### Exercise: maximum atomic spin moment, distance to the site's neighbours and change in volume per atom of point defects in crystals that contain chlorine

The table lists 11 point defects in crystals that contain chlorine together with their maximum atomic spin moment, distance to the site's neighbours and change in volume per atom. All values were calculated with PBE+D3(BJ) in the unnamed code.

```
crystal,crystal structure,defect,max. spin moment of an atom (μB),mean distance to neighbours (Å),change in volume (%)
VBrCl,Cm,"Se-doped, cell of 36 atoms",2.3,2.4669,-0.618
TiCl3,R-3,25% Cd,0.7,2.6041,6.626
CaMgCl4,C2/m,"O-doped, cell of 36 atoms",0.7,2.1726,-0.660
CaCl2,R-3m,"Se-doped, cell of 48 atoms",0.6,3.0247,-0.404
HfTiCl8,P2,"S-doped, cell of 30 atoms",0.5,2.5201,-0.388
Al2PBrCl2,P2/m,"Zr-doped, cell of 24 atoms",0.4,2.5526,1.359
SbI3Cl8,P-1,"O-doped, cell of 36 atoms",0.3,1.8466,-1.469
HfNCl,R-3m,"12.5% O, +1.6% biaxial strain in the (0001) plane",0.3,2.3893,-0.036
Ir2Br3Cl3,Pm,"Se-doped, cell of 32 atoms",0.3,2.3848,-0.006
CdCl2,P-4m2,"In-doped, cell of 24 atoms",0.2,2.6221,1.184
ZrPCl,P3m1,"O-doped, +2.4% biaxial strain in the (0001) plane, cell of 27 atoms",0.1,2.1188,-0.873
```

For Se-doped CaCl2 the distance to the site's neighbours is 3.0247 Å, the largest value in the table. For O-doped SbI3Cl8 it is 1.8466 Å, the smallest value. Next we compare the change in volume per atom with the distance to the site's neighbours. Crystals with a larger change in volume per atom mostly have a larger distance to the site's neighbours as well. An example against the trend is Zr-doped Al2PBrCl2 compared with Se-doped CaCl2. With 1.359 % against −0.404 %, Zr-doped Al2PBrCl2 has the larger change in volume per atom. Its distance to the site's neighbours, however, is smaller: 2.5526 Å against 3.0247 Å.